What follows is a table of minimum optical phonon frequency and effective hole mass for 6 crystals that contain oxygen, computed with AM05 in SIESTA.

```
crystal           min. optical phonon at Γ (cm⁻¹)  hole mass (mₑ)
LaCuSO (P4/nmm)                             71.00           0.727
TiO2 (rutile)                               26.30           2.723
KTiBiO4 (P4/nmm)                          -141.93           1.141
SiO2 (rutile)                              210.98           1.242
Mg2ZnCdO4 (Pm)                              76.79           0.835
Na2NiO2 (I4/mmm)                           123.96           2.471
```

The effective hole mass ranges from 0.727 mₑ for LaCuSO up to 2.723 mₑ for TiO2. Knowing the effective hole mass of a crystal here tells you little about its minimum optical phonon frequency. Before you use these phonon frequencies, keep in mind that any negative value stands for an imaginary frequency. Such a frequency shows that the structure given here is not stable.